### Sheets that contain bismuth compared by electron affinity, band gap and ionisation energy

Here are 10 sheets that contain bismuth with their electron affinity, band gap and ionisation energy. The values come from PBEsol+D3 calculations run in GPAW. The atomic positions and cells were relaxed with PBE+D3(BJ) first, and the calculations here were run on those structures.

```
crystal	form	electron affinity (eV)	band gap (eV)	ionisation energy (eV)
BiSbTe2Se	turned 180°, Te over Sb	4.295	0.498	4.79
Bi2Sb4Te9	single layer	4.088	0.826	4.91
Bi3SbTe6	single layer	4.137	0.943	5.08
Bi2Se3	3 layers	4.984	0.375	5.36
BiSbTeSe2	turned 180°, Se over Se	4.797	0.673	5.47
Bi2TeSe2	2 layers	4.899	0.634	5.53
InBiSe3	2 layers	5.143	0.496	5.64
BiSbI6	3 layers	3.784	2.128	5.91
BiSbS3	single layer	4.935	1.136	6.07
BiI3	single layer	3.985	2.498	6.48
```

Going up in band gap, the electron affinity mostly goes down: a larger band gap tends to come with a smaller electron affinity. BiSbS3 doesn't fit that tendency. Its band gap is larger than that of BiSbTe2Se (1.136 eV against 0.498 eV), yet its electron affinity is larger (4.935 eV against 4.295 eV).